## The shear modulus, maximum zone-centre phonon frequency without LO shift and elastic constant C44 of crystals of space group R3m

This table gives the shear modulus, maximum zone-centre phonon frequency without LO shift and elastic constant C44 for 17 crystals of space group R3m. The values come from calculations with PET-OMat-S, done in UPET.

\begin{tabular}{lrrr}
\hline
crystal & shear modulus (GPa) & max. phonon at Γ, no LO shift (cm⁻¹) & C44 (GPa) \\
\hline
HfCrCN & 140 & 658 & 135 \\
WSi4C5 & 131 & 851 & 100 \\
Ta2AlC & 111 & 655 & 127 \\
Y2ScInN4 & 94 & 578 & 80 \\
VAlSiC & 85 & 657 & 88 \\
YNbCS & 81 & 489 & 92 \\
ScGaIn3N5 & 55 & 620 & 47 \\
AlGa4P5 & 49 & 442 & 44 \\
Al3Ga2AsP4 & 47 & 442 & 41 \\
Cr2Pt2SnSb & 28 & 178 & 25 \\
Ga3In4As7 & 28 & 245 & 25 \\
Al6InSb7 & 26 & 315 & 23 \\
Ge3Sn2Pb2C & 21 & 481 & 20 \\
MgHgS2 & 18 & 316 & 15 \\
Mg2Cd2TeSe3 & 15 & 304 & 12 \\
GaAuTe2 & 12 & 192 & 12 \\
PbSnS3 & 9 & 314 & 3 \\
\hline
\end{tabular}

The shear modulus is highest for HfCrCN, with 140 GPa. It is lowest for PbSnS3, with 9 GPa. The table shows a link between the two properties. A higher elastic constant C44 mostly comes with a higher shear modulus. YNbCS does not fit the pattern when set beside Y2ScInN4. Its elastic constant C44 is higher (92 GPa against 80 GPa). Its shear modulus is lower (81 GPa against 94 GPa). The 6 crystals that contain carbon have a mean shear modulus of 95 GPa. For the others, the mean is 35 GPa.